**Calculated elastic constant C33 and longitudinal speed of sound for crystals that contain oxygen**

For 7 crystals that contain oxygen, the elastic constant C33 and longitudinal speed of sound were calculated with PBE+D3, using SIESTA, and the results are collected in the following table.

```
crystal    structure  C33 (GPa)  longitudinal speed of sound (km/s)
Ba2ZnHgO4     P4/mmm       79.7                               3.326
LiAuO         I4/mmm      117.2                               3.514
LiBiO3          R-3c      135.3                               4.962
Zn3CdO4         P3m1      197.3                               5.125
CdSnO3           R32      189.8                               5.469
ZnO         wurtzite      242.2                               5.943
GeO2        P4_2/mnm      459.9                               7.463
```

The longitudinal speed of sound ranges from 3.326 km/s for Ba2ZnHgO4 to 7.463 km/s for GeO2. In general, a higher longitudinal speed of sound goes together with a higher elastic constant C33. Compare CdSnO3 with Zn3CdO4. The longitudinal speed of sound is higher for CdSnO3 (5.469 km/s, against 5.125 km/s), while the elastic constant C33 of CdSnO3 is lower (189.8 GPa, against 197.3 GPa).